## Calculated band gaps for crystals that contain germanium

This table covers band gaps for 14 crystals that contain germanium. The numbers come from calculations. They were run in GPAW 26.7.0 with PBE0@PBE. The crystal structures were relaxed beforehand with PBEsol. One column is not computed: the mean atomic mass. It is taken from the formula.

```
crystal       structure  band gap (eV)  mean atomic mass (u)
MgGeSb2          Pna2_1            1.6                    85
Sr2Ge              Pnma            1.4                    83
SiGeSn2Se4S4         C2            3.2                    65
SrGaGeH            P3m1            1.6                    58
HfGeO4           I4_1/a            7.0                    53
YTaGe2O6          Fm-3m            3.4                    51
Ge5SnN8              Pm            3.7                    42
Zr2SiGeO8          P3m1            6.4                    34
HfSi4GeN8            Pm            5.0                    34
Mg2GeSnO6            R3            5.7                    34
MgGeO3             C2/c            5.3                    29
MgGeO3              R-3            6.5                    29
Si2GeN4              Pm            6.0                    26
Li4GeO4             P-1            6.6                    18
```

HfGeO4 has the largest band gap in the table, at 7.0 eV. Sr2Ge has the smallest, at 1.4 eV. The mean atomic mass and the band gap tend to move in opposite directions. A higher mean atomic mass usually comes with a smaller band gap. HfGeO4 and MgGeO3 (C2/c) break this trend. HfGeO4 has the higher mean atomic mass of the two, 53 u against 29 u. Yet its band gap is larger: 7.0 eV against 5.3 eV. Split the table into two groups. The 7 crystals that contain oxygen have a mean band gap of 5.8 eV. The rest average 3.2 eV.